Gap between filled and empty levels and maximum atomic spin moment for oxygen vacancies in crystals that contain oxygen

We calculated the gap between filled and empty levels and maximum atomic spin moment of 10 oxygen vacancies in crystals that contain oxygen at the r2SCAN level with VASP 6.6.1. The values are listed in the table below.

```
crystal,crystal structure,defect,gap between filled and empty levels (eV),max. spin moment of an atom (μB)
Mg6NiO8,Fm-3m,"O vacancy (6-fold site), cell of 59 atoms",0.00,0.5
TaVO5,Pnma,"O vacancy (site 1 of 4), cell of 27 atoms",0.00,1.5
HfTi3O8,C222,"O vacancy (site 2 of 3), cell of 35 atoms",0.10,0.0
HfVO4,P2_1,"O vacancy (site 1 of 4), cell of 23 atoms",0.36,1.7
Hf2TiVO8,Cm,"O vacancy (next to 2 Hf and 1 V), cell of 35 atoms",0.45,1.4
MgV2O6,C2/m,"O vacancy (2-fold site), cell of 26 atoms",0.58,1.6
VSeO4,P2_1/c,"O vacancy (next to 1 Se and 2 V), cell of 47 atoms",0.87,1.1
Al2CoO4,spinel,"O vacancy, cell of 55 atoms",1.45,2.6
MnSnO3,R-3,"O vacancy, cell of 39 atoms",1.47,4.5
MnAl2O4,spinel,"O vacancy, cell of 27 atoms",1.94,4.5
```

On the whole, the gap between filled and empty levels tends to be larger where the maximum atomic spin moment is larger. A comparison of the O vacancy in HfVO4 and the O vacancy in VSeO4 runs against this tendency. The O vacancy in HfVO4 has the larger maximum atomic spin moment of the two (1.7 μB against 1.1 μB), while its gap between filled and empty levels (0.36 eV) is smaller than that of the O vacancy in VSeO4 (0.87 eV). The 3 crystals that contain hafnium have a mean gap between filled and empty levels of 0.30 eV, compared with 0.90 eV for the remainder.